# Table of electronic permittivity, static permittivity and maximum zone-centre phonon frequency without LO shift for a set of crystals of space group R-3

For this screening we calculated the electronic permittivity, static permittivity and maximum zone-centre phonon frequency without LO shift of 10 crystals of space group R-3 using PBEsol as implemented in VASP 6.6.1, and the results are collected in the table.

| crystal | electronic relative permittivity | static relative permittivity | max. phonon at Γ, no LO shift (cm⁻¹) |
|---|---|---|---|
| Na2NbSbO6 | 4.70 | 32.73 | 871 |
| Na2MoSnO6 | 5.43 | 43.43 | 864 |
| Ca3WO6 | 4.03 | 13.79 | 795 |
| YAl3O6 | 3.31 | 11.28 | 690 |
| ScAlBi2O6 | 6.52 | 62.99 | 688 |
| CaGeO3 | 3.83 | 12.14 | 678 |
| ZnGeO3 | 4.41 | 14.91 | 676 |
| KAsF6 | 2.02 | 6.24 | 664 |
| CaMgGe2O6 | 3.27 | 9.22 | 641 |
| MgSnO3 | 3.87 | 10.42 | 615 |

The electronic permittivity spans from 2.02 for KAsF6 up to 6.52 for ScAlBi2O6. As a rule, though not without exceptions, a crystal with a higher electronic permittivity in this table also has a higher static permittivity. Not every crystal fits, though. MgSnO3 has an electronic permittivity of 3.87 against 3.31 for YAl3O6, but its static permittivity, at 10.42, is lower than the 11.28 of YAl3O6.